For 9 crystals with the wurtzite structure we calculated the lattice parameter a and formation energy with PBE+D3(BJ), using VASP 6.6.1. The results are collected in the table below. It should be borne in mind that the mean atomic mass is determined by the formula and not by the calculations.

| crystal | a (Å) | formation energy (eV/atom) | mean atomic mass (u) |
|---|---|---|---|
| BeO | 2.692 | -2.79 | 12.51 |
| BP | 3.169 | -0.45 | 20.89 |
| ZnTe | 4.292 | -0.37 | 96.49 |
| CdTe | 4.601 | -0.34 | 120.00 |
| SiC | 3.070 | -0.32 | 20.05 |
| InAs | 4.313 | -0.16 | 94.87 |
| AuBr | 3.924 | 0.08 | 138.44 |
| BiP | 4.852 | 0.26 | 119.98 |
| GeC | 3.224 | 0.34 | 42.32 |

The lattice parameter a and the mean atomic mass broadly increase together across the table. InAs and AuBr depart from this pattern: with 4.313 Å against 3.924 Å, InAs has the larger lattice parameter a, yet its mean atomic mass of 94.87 u is lower than the 138.44 u found for AuBr. Values of the lattice parameter a range from 2.692 Å for BeO to 4.852 Å for BiP.